We calculate the distance to the site's neighbours, change in volume per atom and substitution energy of 9 titanium-doped crystals that contain carbon with SevenNet-0 in SevenNet and collect the values in the table below.

```
crystal   crystal structure                                                              defect  mean distance to neighbours (Å)  change in volume (%)  substitution energy (eV)
In2CS                  P3m1  Ti-doped, +1% biaxial strain in the (0001) plane, cell of 36 atoms                           1.8583                 -0.67                      -2.0
LiMoC2                 R-3m                                          Ti-doped, cell of 28 atoms                           2.0987                  0.04                      -1.2
VAlC2                  P3m1  Ti-doped, +2% biaxial strain in the (0001) plane, cell of 32 atoms                           2.1051                  0.63                      -0.8
Nb4VC2N3              P-6m2                                          Ti-doped, cell of 40 atoms                           2.1500                  0.23                      -0.6
Nb5C2N3                  Cm                                          Ti-doped, cell of 30 atoms                           2.2280                 -0.69                      -1.0
Hf4WC5                 R-3m                                          Ti-doped, cell of 30 atoms                           2.2512                 -1.11                       0.3
ZrTa2C3               P-3m1                                          Ti-doped, cell of 24 atoms                           2.2673                 -1.80                       0.1
ZrHfCN                 P3m1                                          Ti-doped, cell of 36 atoms                           2.2762                 -0.90                       0.4
Zr2CN                  R-3m                                          Ti-doped, cell of 28 atoms                           2.2901                 -1.31                       0.3
```

Crystals with a larger distance to the site's neighbours mostly have a higher substitution energy as well. Ti-doped Nb5C2N3 and Ti-doped VAlC2 go against this tendency: Ti-doped Nb5C2N3 has the larger distance to the site's neighbours (2.2280 Å against 2.1051 Å), yet its substitution energy is lower (-1.0 eV against -0.8 eV).

All defects here are neutral. Their energies assume that atoms are exchanged with the pure elements.